## Computed mean nearest-neighbour distance, shear modulus and bulk modulus of crystals that contain sulfur

For 11 crystals that contain sulfur, the mean nearest-neighbour distance, shear modulus and bulk modulus were obtained from PET-MAD-S 1.6 calculations carried out in UPET 0.3.1, and the results are compiled below.

\begin{tabular}{lrrrr}
\hline
crystal & structure & mean nearest-neighbour distance (Å) & shear modulus (GPa) & bulk modulus (GPa) \\
\hline
CdHg4S5 & R3m & 2.562 & 12.4 & 55.2 \\
Hg4Se3S & P-43m & 2.624 & 13.1 & 48.3 \\
CuSbS2 & C2/m & 2.550 & 15.8 & 66.9 \\
KMg2GaS4 & I-42m & 2.422 & 16.6 & 42.0 \\
MgZnCdHgS4 & P3 & 2.437 & 18.7 & 60.6 \\
Zn3Te2S & C222 & 2.471 & 25.7 & 54.1 \\
Ge4TeS3 & Pm-3m & 2.797 & 33.5 & 59.8 \\
CsY2CuS4 & Cmcm & 2.622 & 34.4 & 57.5 \\
Li2Pd2PtSN8 & C2/m & 1.880 & 55.0 & 125.9 \\
LuS & NiAs type & 2.720 & 59.7 & 101.9 \\
Zr2SeS & Imm2 & 2.691 & 80.8 & 121.7 \\
\hline
\end{tabular}

A higher bulk modulus is generally accompanied by a higher shear modulus, although the trend is not strict. An exception is provided by CdHg4S5 and KMg2GaS4: CdHg4S5 has the higher bulk modulus (55.2 GPa against 42.0 GPa), yet its shear modulus is lower (12.4 GPa against 16.6 GPa). A mean shear modulus of 14.7 GPa is found for the 3 crystals that contain mercury, and of 40.2 GPa for the others.